The table below lists the mean nearest-neighbour distance and net spin moment per atom of 12 crystals of space group I4mm that contain ruthenium, which I calculated with PBEsol in VASP.

| crystal | mean nearest-neighbour distance (Å) | net moment per atom (μB) |
|---|---|---|
| HfVRuN3 | 2.0179 | 0.1 |
| HfCrRuN3 | 2.0609 | 0.4 |
| ZrRuPb2O6 | 2.1095 | 0.2 |
| HfRuPb2O6 | 2.1130 | 0.2 |
| Fe2Co2NiRu | 2.4697 | 1.2 |
| Fe4CoNi5Ru2 | 2.4904 | 1.2 |
| AlCoRu | 2.4939 | 0.7 |
| CoAgRu | 2.4998 | 0.1 |
| Fe2NiRu2 | 2.5213 | 0.9 |
| Al6Co2Pt2RhRu | 2.5268 | 0.1 |
| Al8CoPtRh4Ru2 | 2.5454 | 0.0 |
| TiAlRu | 2.5976 | 0.2 |

The net spin moment per atom and the mean nearest-neighbour distance do not appear to be related in any clear way here. I obtain the largest mean nearest-neighbour distance for TiAlRu, with 2.5976 Å, and the smallest for HfVRuN3, with 2.0179 Å.